**Computed values for crystals of four elements: volume per atom and c-axis product of resistivity and mean free path**

Calculated volume per atom and c-axis product of resistivity and mean free path are given for 14 crystals of four elements. The calculations were done with r2SCAN in the unnamed code.

```
crystal     structure  volume per atom (Å³)  c-axis product of resistivity and mean free path (×10⁻¹⁶ Ω m²)
HfTiCN            R3m                 10.97                                                            9.69
HfWCN            P3m1                 11.18                                                          128.14
VWCS              R3m                 12.30                                                           12.46
Zr2Ti2SiGe       P4mm                 18.18                                                           18.99
TaWMoAs3           R3                 16.55                                                            9.01
AlCuAgIr         P3m1                 14.39                                                           12.01
In2Cu2SnSb      P-4m2                 21.80                                                           11.94
NbMoSiC          P3m1                 13.20                                                           11.71
Nb2MoCN2       I4/mmm                 10.74                                                           11.16
VWPC              R3m                 12.08                                                           20.72
TaNb2MoC2        P3m1                 13.60                                                           15.61
Ta2Nb2CN         P3m1                 13.73                                                            9.79
GaAuPd2Sn        P3m1                 18.40                                                           17.93
AlRhRuW          P4mm                 13.96                                                            9.47
```

At the top of the range in c-axis product of resistivity and mean free path stands HfWCN, with 128.14 ×10⁻¹⁶ Ω m². At the bottom stands TaWMoAs3, with 9.01 ×10⁻¹⁶ Ω m². No clear tendency links the c-axis product of resistivity and mean free path to the volume per atom in these data. AlCuAgIr and In2Cu2SnSb have nearly the same c-axis product of resistivity and mean free path: 12.01 ×10⁻¹⁶ Ω m² and 11.94 ×10⁻¹⁶ Ω m². Their volume per atom differs clearly, 14.39 Å³ against 21.80 Å³.